# Computed Poisson's ratio, elastic constant C11 and maximum zone-centre phonon frequency without LO shift for crystals that contain barium

For 9 crystals that contain barium we calculated the Poisson's ratio, elastic constant C11 and maximum zone-centre phonon frequency without LO shift with MACE-MPA-0, using MACE 0.3.16. The results are collected in the table below.

| crystal | Poisson's ratio | C11 (GPa) | max. phonon at Γ, no LO shift (cm⁻¹) |
|---|---|---|---|
| BaZrAl4Au4 (P4mm) | 0.3668 | 117.0 | 371.32 |
| Ba6GaN5 (P6_3/mcm) | 0.3430 | 81.5 | 492.89 |
| Ba2Zr3SnO9 (P4/mmm) | 0.3412 | 285.5 | 746.54 |
| Ba2SbPO6 (Fm-3m) | 0.3335 | 174.5 | 647.62 |
| KBa2Ta3O9 (P-3m1) | 0.2834 | 273.5 | 630.39 |
| Ba2ZrTiS6 (Fm-3m) | 0.2755 | 116.9 | 415.67 |
| BaCaZr2O6 (Fm-3m) | 0.2706 | 305.9 | 796.55 |
| BaGe2PbO6 (Fm-3m) | 0.2609 | 225.9 | 623.76 |
| BaAl2P2 (P6_3/mmc) | 0.2473 | 113.3 | 404.67 |

Sorting by elastic constant C11 and by maximum zone-centre phonon frequency without LO shift gives broadly similar orders, since crystals with a higher elastic constant C11 tend to have a higher maximum zone-centre phonon frequency without LO shift. A counterexample: BaZrAl4Au4 (elastic constant C11 117.0 GPa, maximum zone-centre phonon frequency without LO shift 371.32 cm⁻¹) and Ba6GaN5 (elastic constant C11 81.5 GPa, maximum zone-centre phonon frequency without LO shift 492.89 cm⁻¹). The elastic constant C11 of BaZrAl4Au4 is higher, yet its maximum zone-centre phonon frequency without LO shift is lower. The highest maximum zone-centre phonon frequency without LO shift in the table belongs to BaCaZr2O6, and the lowest maximum zone-centre phonon frequency without LO shift belongs to BaZrAl4Au4.